**Table of minimum direct gaps for crystals that contain germanium**

We computed the minimum direct gaps of 18 crystals that contain germanium at the TASK level in GPAW, and the table gathers the values. The crystal structures had been relaxed with r2SCAN before these calculations. Unlike the calculated values, the mean atomic mass comes from the formula rather than from the calculations.

```
crystal             minimum direct gap (eV)  mean atomic mass (u)
GeS (rock salt)                         0.2                  52.3
Ge2SeS (R-3m)                           0.2                  64.1
GeSe (rock salt)                        0.3                  75.8
Ru2Ge3 (P-4c2)                          0.4                  84.0
Ge2Sb2S5 (Cm)                           0.6                  61.0
Ge4Sn3Te6Se (Cm)                        0.6                 106.5
Cu2HgGeS4 (I-42m)                       0.7                  66.1
Si7Ge5 (P3m1)                           1.6                  46.6
TiGeO4 (Cmmm)                           2.1                  30.7
SiGe (zinc blende)                      2.8                  50.4
Ti2SiGeO8 (I-4)                         3.3                  27.0
TiGeO4 (I4_1/a)                         3.4                  30.7
SiGeSn2O8 (I-4m2)                       3.4                  38.8
GeN2 (Pa-3)                             3.8                  33.5
SiGe3O8 (Cmmm)                          3.9                  31.2
HfGeO4 (P4/nbm)                         5.4                  52.5
Ca2SiGeN4 (I-4)                         5.4                  29.6
Si3GeO8 (Cmmm)                          5.8                  23.7
```

With a nearly equal mean atomic mass (52.3 u versus 52.5 u), GeS and HfGeO4 still have a markedly different minimum direct gap, 0.2 eV versus 5.4 eV. The mean atomic mass and the minimum direct gap largely run against each other here: a higher mean atomic mass usually comes with a smaller minimum direct gap. The trend does not hold for HfGeO4 and TiGeO4 (Cmmm). Although the mean atomic mass of HfGeO4 is higher (52.5 u versus 30.7 u), its minimum direct gap (5.4 eV) is larger than that of TiGeO4 (Cmmm) (2.1 eV). Averaged over the 4 crystals that contain sulfur, the minimum direct gap is 0.4 eV. For the remaining crystals it is 3.0 eV.